### Crystals of three elements and their computed product of resistivity and mean free path and Young's modulus

The table lists product of resistivity and mean free path and Young's modulus for 9 crystals of three elements. All values were calculated with PBE in VASP 6.6.1.

| crystal | structure | resistivity × mean free path (×10⁻¹⁶ Ω m²) | Young's modulus (GPa) |
|---|---|---|---|
| YZn2Cu | Heusler | 14.6 | 47 |
| MgAuSn | half-Heusler | 12.6 | 72 |
| AlCoAg | P3m1 | 10.9 | 103 |
| CdNi3C | Pm-3m | 12.1 | 169 |
| NbAlCo2 | P4/mmm | 8.3 | 238 |
| NbAlRu2 | P4/mmm | 20.2 | 279 |
| ZnCo3C | Pm-3m | 14.1 | 291 |
| CoNiW2 | Pmmm | 9.3 | 314 |
| MgScB4 | Immm | 22.1 | 361 |

The highest Young's modulus belongs to MgScB4. The lowest belongs to YZn2Cu. The Young's modulus and the product of resistivity and mean free path show no clear relation in this table.